## A table of elastic constant C13, longitudinal speed of sound and elastic constant C11 for crystals of two elements

For 7 crystals of two elements, we calculated the elastic constant C13, longitudinal speed of sound and elastic constant C11 using PET-OMAD-S as implemented in UPET, and the results are collected here.

| crystal | structure | C13 (GPa) | longitudinal speed of sound (km/s) | C11 (GPa) |
|---|---|---|---|---|
| VRh8 | I4/mmm | 193.92 | 6.4 | 511.7 |
| Pd5Pt3 | R-3m | 180.35 | 4.4 | 322.0 |
| Mg3Ag13 | P4mm | 78.50 | 4.0 | 128.3 |
| Y4Se3 | R-3m | 61.75 | 4.5 | 112.4 |
| Ga4C3 | R-3m | 59.92 | 6.5 | 292.5 |
| Al2In | I4/mmm | 47.50 | 3.8 | 87.3 |
| WSe3 | P6/mmm | 20.96 | 4.2 | 124.4 |

Among these crystals, VRh8 has the highest elastic constant C13 (193.92 GPa) and WSe3 the lowest (20.96 GPa). The elastic constant C13 and the elastic constant C11 broadly rise together: where the elastic constant C13 is higher, the elastic constant C11 is mostly higher. Compare Mg3Ag13 and Ga4C3: the elastic constant C13 is higher for Mg3Ag13 (78.50 GPa against 59.92 GPa), while the elastic constant C11 of Mg3Ag13 is lower (128.3 GPa against 292.5 GPa).